# Calculated values of formation energy, maximum zone-centre phonon frequency without LO shift and minimum optical phonon frequency for crystals of space group C2/m that contain sulfur

The formation energy, maximum zone-centre phonon frequency without LO shift and minimum optical phonon frequency of 12 crystals of space group C2/m that contain sulfur were computed at the MACE-MPA-0 level with MACE. The table below gives the results.

| crystal | formation energy (eV/atom) | max. phonon at Γ, no LO shift (cm⁻¹) | min. optical phonon at Γ (cm⁻¹) |
|---|---|---|---|
| Sr4ScNbS8 | −1.70 | 392 | −92 |
| Ge4Te2SeS | −0.14 | 172 | −80 |
| Li2ScAsS4 | −1.17 | 322 | −77 |
| Sr2SO5 | −2.46 | 1080 | −69 |
| ZrZnTl2S4 | −0.86 | 289 | −53 |
| Sn4Te2SeS | −0.36 | 143 | −30 |
| Pb4Te2SeS | −0.49 | 161 | 26 |
| ZnTl2SnS4 | −0.44 | 278 | 34 |
| BaSc2ZrS4 | −1.72 | 312 | 53 |
| Ca4CSI2 | −1.19 | 342 | 59 |
| Li2ScBiS4 | −1.25 | 299 | 66 |
| Cr2FeSe2S2 | −0.46 | 266 | 77 |

Crystals with a higher formation energy mostly had a lower maximum zone-centre phonon frequency without LO shift. Li2ScAsS4 and Li2ScBiS4 went against this tendency. Li2ScAsS4 had the higher formation energy (−1.17 eV/atom against −1.25 eV/atom), yet its maximum zone-centre phonon frequency without LO shift (322 cm⁻¹) was higher than that of Li2ScBiS4 (299 cm⁻¹). ZnTl2SnS4 and Pb4Te2SeS did not follow the tendency either. Although ZnTl2SnS4 had the higher formation energy, −0.44 eV/atom to −0.49 eV/atom, its maximum zone-centre phonon frequency without LO shift of 278 cm⁻¹ was higher than the 161 cm⁻¹ found for Pb4Te2SeS.

In the phonon table, imaginary frequencies were recorded as negative numbers. Where one appeared, the structure was not stable in this form. Not all of these crystals are necessarily obtainable in practice, and some are purely hypothetical. Calculations of this kind did not settle that question.